### Table of Poisson's ratio and minimum optical phonon frequency for crystals that contain gallium

This table gives calculated values of the Poisson's ratio and minimum optical phonon frequency for 7 crystals that contain gallium, obtained with r2SCAN in VASP.

| crystal | structure | Poisson's ratio | min. optical phonon at Γ (cm⁻¹) |
|---|---|---|---|
| GaB2PN2 | P3m1 | 0.2703 | 176 |
| BaAlGa | P-6m2 | 0.2140 | 88 |
| Ga2Cu2TeS3 | C2 | 0.2951 | 74 |
| GaAlAs2 | P3m1 | 0.2476 | 71 |
| GaInAsP | Pmm2 | 0.2634 | 70 |
| GaAlSb2 | R3m | 0.2510 | 46 |
| AlGaBi2 | P3m1 | 0.2601 | 28 |

No crystal in the table exceeds the Poisson's ratio of Ga2Cu2TeS3, which is 0.2951, and none falls below that of BaAlGa, which is 0.2140. The table shows no clear relation between Poisson's ratio and minimum optical phonon frequency.